**Band gaps for crystals that contain germanium**

The table below lists the band gaps of 12 crystals that contain germanium, calculated with AM05 in Quantum ESPRESSO. Geometries come from an earlier relaxation with PBE. From the formula alone follows the mean atomic mass, so this column is not a calculated result.

```
crystal      structure  band gap (eV)  mean atomic mass (u)
Si3Ge5Sn2         P3m1           0.00                    68
Si4GeSnPbC5         Pm           0.00                    48
NiPtSiGe            Pm           0.00                    89
TiCoGe           P-62m           0.00                    60
Ir8Si7Ge            R3           0.00                   113
Sr6SiGeO2         Imm2           0.18                    66
SiGe              Pnma           0.20                    50
SiGe          wurtzite           0.31                    50
Si2Ge             P3m1           0.52                    43
Si2Ge3SnN8          Pm           1.94                    36
HfSi4GeN8          I-4           2.31                    34
Hf2SiGeO8          I-4           4.38                    49
```

Where the mean atomic mass is higher, the band gap is in most cases smaller. Compared with Si4GeSnPbC5, Sr6SiGeO2 has the higher mean atomic mass (66 u against 48 u), but its band gap, 0.18 eV, is larger than the 0.00 eV of Si4GeSnPbC5.

Band gaps calculated with AM05 are usually smaller than measured ones.